### Calculated surface energy and mean nearest-neighbour distance of films that contain titanium

For 11 films that contain titanium, the surface energy and mean nearest-neighbour distance were calculated with PET-OMAD-S in UPET. The values are given below.

| crystal | crystal structure | film | surface energy (J/m²) | mean nearest-neighbour distance (Å) |
|---|---|---|---|---|
| Ti5AlSb2(101) | I4/mcm | 9.2 Å | 1.63 | 2.70 |
| TiW3(100) | C2/m | 4.5 Å | 3.08 | 2.59 |
| TiCu(001) | P4/nmm | 5.8 Å | 2.60 | 2.54 |
| TiWSi4(010) | Amm2 | 5.0 Å | 2.15 | 2.53 |
| TiSiGe(010) | Fdd2 | 8.6 Å | 1.84 | 2.53 |
| HfTiSi2(010) | Pmc2_1 | 10.3 Å | 2.40 | 2.50 |
| TiSi2(100) | Fddd | 7.2 Å | 2.28 | 2.45 |
| TiTa2N3(001) | I4/mmm | 13.0 Å | 0.95 | 2.09 |
| ZrTiW2C4(010) | C2/m | 6.2 Å | 3.18 | 2.07 |
| ZrTi2N3(110) | I4/mmm | 8.7 Å | 1.26 | 2.06 |
| Ti4CN(100) | I-4m2 | 8.3 Å | 1.94 | 2.04 |

The surface energy ranges from 0.95 J/m² for TiTa2N3(001) to 3.18 J/m² for ZrTiW2C4(010). The surface energy does not follow the mean nearest-neighbour distance in any clear way here. Similar mean nearest-neighbour distance, different surface energy: ZrTiW2C4(010) has 2.07 Å and 3.18 J/m², ZrTi2N3(110) has 2.06 Å and 1.26 J/m². Averaged over the 3 crystals that contain nitrogen, the surface energy is 1.38 J/m². Over the remaining crystals it is 2.40 J/m².